Here we turn to 7 crystals of space group Pmm2. Their band gap, density, volume per atom and effective electron mass, as calculated with PBE in VASP 6.6.1, are listed in the table that follows.

| crystal | band gap (eV) | density (g/cm³) | volume per atom (Å³) | electron mass (mₑ) |
|---|---|---|---|---|
| ZrHfSiSnO8 | 3.4 | 6.13 | 12.292 | 0.6 |
| Mg2TiSnO6 | 2.3 | 3.75 | 13.769 | 0.5 |
| KLiTa2O6 | 2.2 | 6.46 | 12.946 | 0.5 |
| RbLuTeSe | 1.7 | 4.33 | 44.752 | 0.4 |
| ZnCdSeS | 0.9 | 4.85 | 24.720 | 0.1 |
| ZnCdTe2 | 0.7 | 5.49 | 32.768 | 0.1 |
| NaAgGeO3 | 0.4 | 4.68 | 14.884 | 0.3 |

For the 4 crystals that contain oxygen, the mean effective electron mass is 0.5 mₑ, and for all the others it is 0.2 mₑ. On the whole, crystals with a larger band gap also tend to have a larger effective electron mass, although the trend is not without exceptions. ZnCdSeS is one case that doesn't fit. Its band gap of 0.9 eV is larger than the 0.4 eV of NaAgGeO3. Its effective electron mass of 0.1 mₑ is smaller than the 0.3 mₑ of NaAgGeO3.